The table holds 12 point defects in crystals that contain aluminium. It lists their maximum atomic spin moment and gap between filled and empty levels. VASP was used to compute these with HSE03. Before these calculations, the structures had been relaxed with r2SCAN.

| crystal | crystal structure | defect | max. spin moment of an atom (μB) | gap between filled and empty levels (eV) |
|---|---|---|---|---|
| MnAl2O4 | spinel | O vacancy, cell of 55 atoms | 4.5 | 3.3 |
| Al6SbAs5 | P3m1 | Ti-doped, cell of 48 atoms | 0.9 | 0.8 |
| Al2GaInN4 | P-42m | Ti-doped, cell of 32 atoms | 0.9 | 0.7 |
| Al6GaP7 | Cm | Ti-doped, cell of 42 atoms | 0.8 | 1.6 |
| NbAlO4 | I-4m2 | Al-on-Nb antisite, cell of 30 atoms | 0.7 | 1.8 |
| ScAl3O6 | R3 | 16.7% N | 0.6 | 2.1 |
| AlInCdO4 | Imma | N-doped, cell of 28 atoms | 0.5 | 0.0 |
| Al5InN6 | Cm | Al vacancy (site 1 of 5), cell of 35 atoms | 0.5 | 0.5 |
| Sc2AlInN4 | Pmm2 | In vacancy, cell of 31 atoms | 0.3 | 0.0 |
| AlGaB4N6 | Pm | Ge-doped, cell of 24 atoms | 0.1 | 0.2 |
| Mg2AlIN2 | I-4m2 | N vacancy, cell of 29 atoms | 0.1 | 0.2 |
| Al7As6P | R3m | As vacancy (site 6 of 6), cell of 41 atoms | 0.1 | 0.0 |

The maximum atomic spin moment mostly grows with the gap between filled and empty levels. A few crystals may break this pattern. An exception: ScAl3O6 with 16.7% N has a gap between filled and empty levels of 2.1 eV, above the 0.7 eV of Ti-doped Al2GaInN4. Its maximum atomic spin moment, 0.6 μB, is smaller than the 0.9 μB of Ti-doped Al2GaInN4. The 4 crystals that contain oxygen have a mean maximum atomic spin moment of 1.6 μB. The remaining crystals average 0.5 μB.